# Computed density and volume per atom of crystals that contain nickel

The table below lists density and volume per atom for 16 crystals that contain nickel. All values were calculated with PBEsol in SIESTA 5.4.2.

| crystal | structure | density (g/cm³) | volume per atom (Å³) |
|---|---|---|---|
| NiAg2Rh | P4/mmm | 10.942 | 14.316 |
| NiPdPt2Si4 | Pm | 9.811 | 14.125 |
| NiCu2Sn | Heusler | 9.497 | 13.310 |
| In2Ni3Cu | P-6m2 | 8.378 | 15.502 |
| ZrNi2PtSi4 | Pm | 7.710 | 13.892 |
| Fe2Ni | antifluorite | 7.253 | 13.003 |
| Al2NiRh | Heusler | 7.051 | 12.692 |
| V4Ni4Si3Ge | Pm | 6.771 | 12.168 |
| MgNiTe4 | P2_1/c | 6.540 | 25.111 |
| Y2Ni3AsCl | R3m | 6.461 | 17.046 |
| BaNiSeO | Cmcm | 6.253 | 19.317 |
| ZrNiP2 | P4/nmm | 6.194 | 14.201 |
| Mg2Ni3N | R-3m | 5.785 | 11.420 |
| Sr3Zr3Co2Ni2 | Cm | 5.730 | 22.365 |
| CoNi3Si8 | Cmmm | 4.942 | 12.871 |
| MgTi2NiO6 | R3 | 4.537 | 10.054 |

Knowing the volume per atom of a crystal in this table does not help predict its density. Mean atomic mass in u, divided by volume per atom in Å³, times 1.6605, gives the density in g/cm³.